Band gaps of crystals of space group I4/mmm that contain oxygen

Calculations with PBE in SIESTA provide the band gaps of 10 crystals of space group I4/mmm that contain oxygen, which are given in the table below. The calculations use structures that had previously been relaxed with PBEsol. Of the quantities listed, only the mean atomic mass is obtained from the formula rather than from the calculations.

| crystal | band gap (eV) | mean atomic mass (u) |
|---|---|---|
| Hf2GeO6 | 0.00 | 58.40 |
| Zr4TiO10 | 1.52 | 38.18 |
| La2CuO4 | 0.00 | 57.91 |
| Li2La2Ti3O10 | 2.13 | 35.02 |
| Fe2CoO3 | 0.00 | 36.44 |
| Zr4GeO10 | 0.16 | 39.83 |
| Ba3In2O6 | 1.08 | 67.06 |
| Ba2Sc2MnO6 | 0.00 | 46.86 |
| Ba8As4H2O | 0.76 | 94.42 |
| Sr4MgTi3O10 | 0.00 | 37.69 |

For the 3 crystals that contain titanium, the band gap averages 1.22 eV, against 0.29 eV for the other crystals. Knowing the band gap of a crystal in this table does not allow a reliable estimate of its mean atomic mass.